We computed the band gaps of 8 crystals that contain sulfur with r2SCAN in GPAW. The values are listed below. The geometries entering these calculations come from a prior relaxation with PBE+D3(BJ). The mean atomic mass is given for reference. It depends only on the formula and was not computed.

\begin{tabular}{lrrr}
\hline
crystal & structure & band gap (eV) & mean atomic mass (u) \\
\hline
TaNb3Se4S4 & P3m1 & 0.00 & 75.32 \\
GaS & rock salt & 0.00 & 50.89 \\
ReMoTeSeS2 & Pm & 0.00 & 92.14 \\
GeSn3Se6S2 & P-3m1 & 0.29 & 80.56 \\
W2Mo2Se5S3 & P3m1 & 0.71 & 87.55 \\
As2S3 & P-1 & 1.83 & 49.20 \\
GeS2 & Fdd2 & 2.62 & 45.58 \\
AlPS4 & P-42c & 2.75 & 31.03 \\
\hline
\end{tabular}

Averaged over the 4 crystals that contain selenium, the band gap is 0.25 eV. For the others, the mean is 1.80 eV. In most cases, a higher mean atomic mass goes together with a smaller band gap. A comparison of W2Mo2Se5S3 with GaS runs against this tendency: W2Mo2Se5S3 has a higher mean atomic mass (87.55 u against 50.89 u), and yet its band gap, 0.71 eV, is larger than the 0.00 eV of GaS.